Computed maximum zone-centre phonon frequency without LO shift and volume per atom of crystals that contain titanium

Using UPET and PET-MAD-S 1.6, the maximum zone-centre phonon frequency without LO shift and volume per atom were calculated for 10 crystals that contain titanium. The results are tabulated below. The mean atomic mass column follows from the formula of each crystal and is included for reference.

<table>
<tr><th>crystal</th><th>structure</th><th>mean atomic mass (u)</th><th>max. phonon at Γ, no LO shift (cm⁻¹)</th><th>volume per atom (Å³)</th></tr>
<tr><td>Ti4Si3C</td><td>Fmmm</td><td>35.97</td><td>458.1</td><td>13.79</td></tr>
<tr><td>Ti2VCN2</td><td>P3m1</td><td>31.12</td><td>637.5</td><td>9.42</td></tr>
<tr><td>Ti2TaW</td><td>Heusler</td><td>115.13</td><td>233.8</td><td>16.68</td></tr>
<tr><td>HfTi3N2</td><td>Amm2</td><td>58.35</td><td>612.3</td><td>13.05</td></tr>
<tr><td>TiTaNbC3</td><td>I4mm</td><td>59.63</td><td>655.4</td><td>10.88</td></tr>
<tr><td>Ti2WSi6</td><td>C2/m</td><td>49.79</td><td>393.1</td><td>13.72</td></tr>
<tr><td>Hf2TiNbN4</td><td>I-4m2</td><td>69.22</td><td>545.9</td><td>10.95</td></tr>
<tr><td>ZrTiW2N4</td><td>I-4m2</td><td>70.35</td><td>542.7</td><td>10.43</td></tr>
<tr><td>Ti2NbRu4Mo</td><td>Pmmm</td><td>86.11</td><td>333.7</td><td>14.95</td></tr>
<tr><td>ZrTi2MoC4</td><td>P2/m</td><td>41.37</td><td>727.3</td><td>10.88</td></tr>
</table>

The volumes per atom range from 9.42 Å³ for Ti2VCN2 to 16.68 Å³ for Ti2TaW. Crystals with a higher maximum zone-centre phonon frequency without LO shift tend to have a smaller volume per atom, although the trend is not without exceptions. A case that does not fit is the comparison of HfTi3N2 (maximum zone-centre phonon frequency without LO shift 612.3 cm⁻¹, volume per atom 13.05 Å³) with ZrTiW2N4 (maximum zone-centre phonon frequency without LO shift 542.7 cm⁻¹, volume per atom 10.43 Å³), where the higher maximum zone-centre phonon frequency without LO shift is accompanied by a larger volume per atom.